Crystals of three elements: density, Poisson's ratio, elastic constant C13 and Young's modulus

Here you will find calculated values of the density, Poisson's ratio, elastic constant C13 and Young's modulus for 6 crystals of three elements. The calculations were done with MACE-MPA-0+D3(BJ) in MACE 0.3.16.

\begin{tabular}{lrrrr}
\hline
crystal & density (g/cm³) & Poisson's ratio & C13 (GPa) & Young's modulus (GPa) \\
\hline
GaIn3S4 (P3m1) & 4.4 & 0.23 & 5.37 & 53.2 \\
MgH2O2 (P-3m1) & 2.4 & 0.21 & 18.35 & 115.2 \\
Ga2AsP (R3m) & 4.7 & 0.28 & 46.10 & 104.4 \\
AlGaSe3 (R32) & 5.3 & 0.35 & 47.19 & 69.9 \\
GaAlSb2 (P-4m2) & 4.9 & 0.30 & 47.32 & 68.2 \\
NaBiO3 (R3c) & 6.9 & 0.30 & 71.39 & 119.2 \\
\hline
\end{tabular}

The density ranges from 2.4 g/cm³ for MgH2O2 to 6.9 g/cm³ for NaBiO3. As a general tendency, the density is higher where the Poisson's ratio is higher. Not every pair follows the trend. AlGaSe3, whose Poisson's ratio is higher than that of NaBiO3 (0.35 versus 0.30), has a density of 5.3 g/cm³, which is lower than the 6.9 g/cm³ found for NaBiO3.